The numbers below are calculated, not measured: mean nearest-neighbour distance and density for 10 crystals of space group C2/m, obtained with GFN1-xTB in tblite. The mean atomic mass isn't a calculated result. It follows directly from the chemical formula.

```
crystal   mean atomic mass (u)  mean nearest-neighbour distance (Å)  density (g/cm³)
WSeS                     98.29                               2.4451             9.11
Si2Ge                    42.93                               2.4358             3.13
Ge5Sn                    80.31                               2.4991             5.24
Nb5Se2S2                 76.29                               2.5862             7.20
YGa6InN8                 45.88                               2.1195             6.98
SiGeSn                   73.14                               2.4923             4.72
TiRu3O8                  39.92                               1.8745             6.51
Ti5VC6                   30.20                               2.1070             5.31
Ga4SnO8                  40.43                               1.8596             5.82
AlB3As4                  44.89                               2.0657             4.93
```

On the whole, mean atomic mass and mean nearest-neighbour distance rise together here. Where the mean atomic mass is higher, the mean nearest-neighbour distance is usually larger as well. WSeS and Nb5Se2S2 go against the trend. The mean atomic mass is higher for WSeS (98.29 u versus 76.29 u), but the mean nearest-neighbour distance of WSeS (2.4451 Å) is smaller than that of Nb5Se2S2 (2.5862 Å). The largest mean nearest-neighbour distance in the table belongs to Nb5Se2S2 (2.5862 Å). The smallest belongs to Ga4SnO8 (1.8596 Å).